**Films with (111) faces that contain palladium: work function, density of states near the Fermi level and mean nearest-neighbour distance**

We calculated the work function, density of states near the Fermi level and mean nearest-neighbour distance of 9 films with (111) faces that contain palladium. The method was PBEsol, and the program was Quantum ESPRESSO.

```
crystal         crystal structure                     film  work function (eV)  DOS within 0.2 eV of the Fermi level (states/eV per atom)  mean nearest-neighbour distance (Å)
Pd(111)                         –   9 Å, Pd at the surface                5.39                                                      2.224                                2.738
PdPt(111)                       –   9 Å, Pt at the surface                5.85                                                      2.073                                2.733
CoPd(111)                       –   9 Å, Co at the surface                4.90                                                      1.366                                2.536
Mn2Ni3Pd3(111)                  –   8 Å, Pd at the surface                5.20                                                      1.086                                2.468
Pd2Ir3(111)                     –  11 Å, Pd at the surface                5.15                                                      1.000                                2.683
MgScPd2(111)                    –   8 Å, Pd at the surface                3.65                                                      0.821                                2.730
AgPd(111)                       –   9 Å, Ag at the surface                4.80                                                      0.764                                2.738
Li2Au3Pd3(111)                  –   9 Å, Pd at the surface                4.67                                                      0.372                                2.710
LaPd3(111)             Cu3Au type                    4.8 Å                3.38                                                      0.346                                2.801
```

The density of states near the Fermi level generally increases with the work function. This holds for most, though not necessarily all, of the crystals. PdPt(111) and Pd(111) run against this trend. PdPt(111) has the larger work function (5.85 eV against 5.39 eV). Yet its density of states near the Fermi level is lower, at 2.073 states/eV per atom against 2.224 states/eV per atom.